### Band gap on the k-point mesh and maximum atomic spin moment of crystals that contain lutetium

The table below lists the band gap on the k-point mesh and maximum atomic spin moment of 11 crystals that contain lutetium, calculated with r2SCAN in VASP. The structures were not relaxed with the method used for these calculations. They come from an earlier relaxation with PBE+U. Gaps under 0.1 eV are given as zero. The mean atomic mass column needs no calculation, since it is fixed by the formula of each crystal.

| crystal | structure | gap on the k-point mesh (eV) | mean atomic mass (u) | max. spin moment of an atom (μB) |
|---|---|---|---|---|
| Lu4Mn3O12 | I4/mmm | 0.0 | 55.61 | 2.8 |
| Ba3LuV4O12 | R-3m | 0.2 | 49.14 | 1.6 |
| BaLu2V2O7 | Imm2 | 0.0 | 58.43 | 1.8 |
| LuMnAgO4 | Pbcm | 0.0 | 57.40 | 3.0 |
| LuNiCuO4 | C2/c | 0.4 | 51.60 | 1.6 |
| Ba2LuMn4O8 | Cmmm | 0.0 | 53.16 | 4.2 |
| LuYV2O6 | Pmc2_1 | 0.7 | 46.18 | 1.7 |
| Na3LuV2O8 | P2_1/c | 3.7 | 33.84 | 0.0 |
| Lu3VAl5O14 | P321 | 0.5 | 40.64 | 1.0 |
| Na2LuCoF7 | Imma | 1.8 | 37.53 | 2.8 |
| Lu2MnNiO6 | P2_1/c | 1.8 | 55.96 | 3.0 |

Although the mean atomic mass of Lu4Mn3O12 (55.61 u) is close to that of Lu2MnNiO6 (55.96 u), their band gap on the k-point mesh differs clearly, at 0.0 eV and 1.8 eV. On the whole, the higher the mean atomic mass, the smaller the band gap on the k-point mesh. The rule does not hold for every pair. Although Lu2MnNiO6 has the higher mean atomic mass (55.96 u, compared with 49.14 u for Ba3LuV4O12), its band gap on the k-point mesh of 1.8 eV is larger than the 0.2 eV of Ba3LuV4O12. For the other crystals the mean band gap on the k-point mesh is 1.1 eV, whereas the 3 crystals that contain barium average 0.1 eV.

Some of the crystals considered here exist only on paper, and calculations like these do not show which of them can be made.